Crystals of space group P3m1 that contain sulfur: calculated mean nearest-neighbour distance and formation energy

The table below lists the mean nearest-neighbour distance and formation energy of 10 crystals of space group P3m1 that contain sulfur, as calculated with LDA in the unnamed code.

```
crystal        mean nearest-neighbour distance (Å)  formation energy (eV/atom)
Hf2Se3S                                       2.59                       −1.41
Pd2Te2SeS                                     2.55                       −0.37
Mg8Te2Se3S3                                   2.50                       −1.21
Re2TeSe2S                                     2.48                       −0.12
Ti2Se3S                                       2.47                       −1.24
Ta2SeS3                                       2.46                       −1.14
Mo4TeSe4S3                                    2.46                       −0.79
Ga2Cu2Se3S                                    2.34                       −0.21
Li4Fe4Te3SeS4                                 2.21                       −0.49
Zn5CdS2O4                                     2.02                       −1.22
```

The mean nearest-neighbour distance ranges from 2.02 Å for Zn5CdS2O4 to 2.59 Å for Hf2Se3S. Comparing mean nearest-neighbour distance with formation energy across the table does not reveal a consistent trend. Re2TeSe2S and Mo4TeSe4S3 have almost equal mean nearest-neighbour distances, 2.48 Å and 2.46 Å. Their formation energies, however, are clearly different: −0.12 eV/atom and −0.79 eV/atom.